**Calculated Fermi velocity, transverse speed of sound and Young's modulus of crystals that contain hafnium**

Calculations with RPBE in SIESTA give the Fermi velocity, transverse speed of sound and Young's modulus for the 8 crystals that contain hafnium in the table below.

| crystal | mean Fermi velocity (×10⁵ m/s) | transverse speed of sound (km/s) | Young's modulus (GPa) |
|---|---|---|---|
| HfN (NiAs type) | 4.96 | 3.123 | 318.9 |
| HfNbC2 (P4/mmm) | 6.98 | 4.344 | 462.4 |
| HfN (wurtzite) | 4.09 | 2.069 | 125.2 |
| HfMoN2 (P-3m1) | 3.72 | 3.990 | 437.4 |
| HfN (rock salt) | 10.64 | 3.355 | 377.1 |
| HfN (WC type) | 3.30 | 3.195 | 332.6 |
| HfN (zinc blende) | 7.40 | 2.812 | 219.3 |
| HfAs (rock salt) | 8.01 | 2.334 | 144.1 |

If we sort the crystals by Fermi velocity, their transverse speed of sound follows no clear pattern.